### Status of the volume per atom, density of states near the Fermi level and formation energy calculations for crystals of space group Cm

I have now computed volume per atom, density of states near the Fermi level and formation energy for 11 crystals of space group Cm with PBE, running GPAW, and the results are collected in the following table.

```
crystal      volume per atom (Å³)  DOS within 0.2 eV of the Fermi level (states/eV per atom)  formation energy (eV/atom)
TaW2Si5Ge                  14.333                                                      0.255                      -0.290
Al2CuPt                    14.422                                                      0.263                      -0.574
Al5Cu2Ag2Rh                15.838                                                      0.264                      -0.277
Ag2Bi2Te3S3                30.935                                                      0.269                      -0.033
Ga3Sn                      23.203                                                      0.282                       0.042
Ta3Si5Ge                   15.078                                                      0.283                      -0.357
TaBiSe4                    28.924                                                      0.293                      -0.433
Hf2Ti3B2C3                 11.776                                                      0.307                      -0.648
Ga2Ge2Te5                  28.725                                                      0.309                      -0.110
Al3Co2Ag2                  14.763                                                      0.499                      -0.133
TaNbCN                     11.212                                                      0.528                      -0.722
```

Ga3Sn comes out with the highest formation energy in the table, 0.042 eV/atom, while the lowest formation energy, -0.722 eV/atom, belongs to TaNbCN. On the whole, a higher formation energy is mostly found in the crystals whose volume per atom is larger. The trend does not hold for TaBiSe4 and Al3Co2Ag2. Although the volume per atom of TaBiSe4 is larger (28.924 Å³ compared with 14.763 Å³), its formation energy of -0.433 eV/atom is lower than the -0.133 eV/atom of Al3Co2Ag2. Although TaBiSe4 (28.924 Å³) and Ga2Ge2Te5 (28.725 Å³) are nearly equal in volume per atom, they differ clearly in formation energy, with -0.433 eV/atom and -0.110 eV/atom respectively. The mean formation energy differs between the two groups, at -0.148 eV/atom for the 3 crystals that contain silver and -0.387 eV/atom for all others. These results do not establish that all of the crystals can be made. Some of them exist so far only on paper.